### Density and mean nearest-neighbour distance of crystals of space group P3m1

None of the values below were measured. The density and mean nearest-neighbour distance of these 10 crystals of space group P3m1 were calculated with PBEsol in Quantum ESPRESSO 7.5. No calculation was needed for the mean atomic mass, which the formula determines.

| crystal | mean atomic mass (u) | density (g/cm³) | mean nearest-neighbour distance (Å) |
|---|---|---|---|
| Ga3In3As2N4 | 63.29 | 6.254 | 2.152 |
| AlInAsN | 57.68 | 5.137 | 2.203 |
| TiSn2C3 | 53.55 | 6.232 | 1.962 |
| FeNiPt | 103.21 | 13.633 | 2.510 |
| B2SbAs | 54.58 | 5.765 | 2.122 |
| BaGaGeH | 70.17 | 5.666 | 2.142 |
| Mg8Hg4Te7Se4S | 93.25 | 5.060 | 2.648 |
| ZnSiN2 | 30.37 | 4.839 | 1.779 |
| V3Ga2WC2 | 62.52 | 8.688 | 2.182 |
| AlIn5Cu3 | 87.97 | 7.494 | 2.629 |

Mg8Hg4Te7Se4S tops the list for mean nearest-neighbour distance with 2.648 Å, while ZnSiN2 comes last with 1.779 Å. By and large, the larger the mean nearest-neighbour distance, the higher the mean atomic mass. AlInAsN and BaGaGeH go against this tendency. AlInAsN has the larger mean nearest-neighbour distance (2.203 Å against 2.142 Å), yet its mean atomic mass is lower than that of BaGaGeH: 57.68 u compared with 70.17 u.

Not every crystal listed here is guaranteed to be makeable. Calculations of this kind cannot settle that, and some exist only on paper.